For 8 crystals of the CsCl type that contain nitrogen, lattice parameter a and density as calculated with PBE using VASP 6.6.1.

```
crystal	a (Å)	density (g/cm³)
GdN	3.036	10.16
HfN	2.817	14.35
GeN	2.815	6.45
TaN	2.752	15.52
GaN	2.743	6.74
SiN	2.614	3.92
AlN	2.611	3.82
BN	2.320	3.30
```

The largest lattice parameter a belongs to GdN at 3.036 Å, the smallest lattice parameter a to BN at 2.320 Å. Density and lattice parameter a tend to rise together in this table. For TaN the density is higher than for GdN (15.52 g/cm³, 10.16 g/cm³), but the lattice parameter a is smaller (2.752 Å, 3.036 Å).